For 9 crystals of space group P4/mmm, the net spin moment per atom, density of states near the Fermi level and degree of spin polarisation near the Fermi level were calculated with LDA using Quantum ESPRESSO, and the results are collected in the table. Before these calculations, the structures were relaxed with PBEsol. The mean atomic mass was derived from the formula of each crystal rather than calculated.

```
crystal,net moment per atom (μB),mean atomic mass (u),DOS within 0.2 eV of the Fermi level (states/eV per atom),degree of spin polarisation (%)
Fe3Co2Ni,2.03,57,1.091,75
Sr2VFeO6,0.30,38,0.268,32
Mn2GaNiN,0.59,50,0.587,6
Mn3Zn5Ag2,0.81,71,0.547,37
BaHfFe2O6,0.41,52,0.523,51
SrTi3O6,0.17,33,0.563,75
CoPd,1.11,83,1.256,76
Ca2TiCrO6,0.20,28,0.268,94
NbCo2Ni,0.07,67,0.966,13
```

A higher mean atomic mass tended to go with a higher density of states near the Fermi level in this set. The tendency did not hold for Mn3Zn5Ag2 and Fe3Co2Ni. Although the mean atomic mass of Mn3Zn5Ag2 was higher (71 u, compared with 57 u), its density of states near the Fermi level came out lower (0.547 states/eV per atom, compared with 1.091 states/eV per atom). We compared the 3 crystals that contain cobalt with the rest: their mean density of states near the Fermi level was 1.104 states/eV per atom, compared with 0.459 states/eV per atom for the others.